The table below summarises the mean nearest-neighbour distance and surface energy of 12 films that contain nitrogen. All values were obtained from LDA calculations performed in Quantum ESPRESSO 7.5.

| crystal | crystal structure | film | mean nearest-neighbour distance (Å) | surface energy (J/m²) |
|---|---|---|---|---|
| TaNO(001) | P2_1/c | 7.6 Å | 1.945 | 2.15 |
| NbN(10-10) | NiAs type | 7.6 Å | 2.125 | 2.71 |
| HfTi5N6(100) | C2/m | 4.5 Å | 1.992 | 3.37 |
| ZrTiN(100) | Pmn2_1 | 4.7 Å | 2.000 | 2.66 |
| Cu2IN(100) | I-4m2 | 7.1 Å | 1.982 | 0.47 |
| TaNbN2(11-20) | P-6m2 | 7.3 Å | 2.116 | 3.52 |
| AlGaInN3(001) | P2_1 | 14.6 Å | 1.901 | 2.21 |
| Si3N4(0001) | P6_3/m | 7.2 Å | 1.669 | 3.14 |
| Ti3NbN4(11-20) | R-3m | 4.5 Å | 2.036 | 3.21 |
| Sc3AlIn2N6(100) | C2/m | 14.1 Å | 2.109 | 2.14 |
| InN(10-10) | wurtzite | 6.1 Å | 2.044 | 1.43 |
| ScGaN2(11-20) | R-3m | 6.2 Å | 1.971 | 2.35 |

TaNbN2(11-20) shows the highest surface energy of the set (3.52 J/m²). At the other end lies Cu2IN(100), with 0.47 J/m². No clear relationship between the surface energy and the mean nearest-neighbour distance emerges from this table. A mean surface energy of 3.15 J/m² is obtained for the 3 crystals that contain niobium, as opposed to 2.21 J/m² for the rest of the set.